Calculated volume per atom and density of crystals of space group P2_1/m

Runs with PBE in VASP give the volume per atom and density of 14 crystals of space group P2_1/m shown below. Mean atomic masses come from the chemical formulas, not from the calculations.

```
crystal        volume per atom (Å³)  density (g/cm³)  mean atomic mass (u)
CoNiB2                        7.932            7.288                    35
YSc2N3                       12.614            4.845                    37
ZrSi2N4                      12.620            3.824                    29
SiGeSnN4                     13.341            4.898                    39
Ag2CO3                       13.641            5.594                    46
Al2Ni                        13.703            4.551                    38
MgGeO2                       14.090            3.799                    32
GeSn2N4                      15.789            5.500                    52
TaV                          16.028           12.012                   116
CsAsH2O4                     16.809            3.381                    34
NbMoS3                       17.349            5.456                    57
La2AlPt4Si2Ge                19.155           10.523                   121
Al6Te7                       27.106            4.972                    81
LaPTe3                       30.115            6.095                   111
```

At the top in volume per atom stands LaPTe3 with 30.115 Å³, at the bottom CoNiB2 with 7.932 Å³. Across the table, volumes per atom and mean atomic masses mostly rise together.

Not every pair follows the rule. The volume per atom of CsAsH2O4 is larger than that of Ag2CO3, 16.809 Å³ against 13.641 Å³, yet its mean atomic mass, 34 u, is lower than that of Ag2CO3, 46 u. The crystals GeSn2N4 and TaV have nearly the same volume per atom, 15.789 Å³ and 16.028 Å³, but clearly different mean atomic masses, 52 u and 116 u.